Films with (110) faces: calculated work function and density of states near the Fermi level

Below are work function and density of states near the Fermi level of 6 films with (110) faces. They come from r2SCAN calculations run in VASP 6.6.1. All structures come from an earlier relaxation with PBEsol.

```
crystal,crystal structure,film,work function (eV),DOS within 0.2 eV of the Fermi level (states/eV per atom)
NiCuSi(110),half-Heusler,9.5 Å,4.7,0.445
Zr2CO(110),P4/mmm,4.6 Å,2.4,0.448
HfRu(110),–,"11 Å, Hf at the surface",4.5,0.537
W3Mo4(110),C2/m,12.9 Å,4.4,0.658
La2Ni3(110),Cmce,8.8 Å,3.0,0.938
TiCuRuW(110),P4mm,6.6 Å,4.8,0.944
```

The density of states near the Fermi level ranges from 0.445 states/eV per atom for NiCuSi(110) to 0.944 states/eV per atom for TiCuRuW(110). Between the density of states near the Fermi level and the work function, this table shows no clear connection. With a density of states near the Fermi level of 0.445 states/eV per atom, NiCuSi(110) nearly matches Zr2CO(110) at 0.448 states/eV per atom. The work function is 4.7 eV for NiCuSi(110) but 2.4 eV for Zr2CO(110).